**Crystals of two elements: density and bulk modulus**

The table lists the density and bulk modulus of 7 crystals of two elements, calculated with AM05 in SIESTA.

| crystal | structure | density (g/cm³) | bulk modulus (GPa) |
|---|---|---|---|
| VN | rock salt | 6.3 | 338.0 |
| NbP | WC type | 6.6 | 202.2 |
| PtSb | NiAs type | 12.6 | 134.8 |
| Si3C | P-4m2 | 2.7 | 126.9 |
| InN | wurtzite | 6.8 | 119.2 |
| SbO | Pm-3m | 6.7 | 111.3 |
| CdSe | wurtzite | 5.5 | 49.2 |

In this table, the density and the bulk modulus show no clear relation. Of all crystals listed, PtSb has the highest density (12.6 g/cm³), while Si3C has the lowest density (2.7 g/cm³).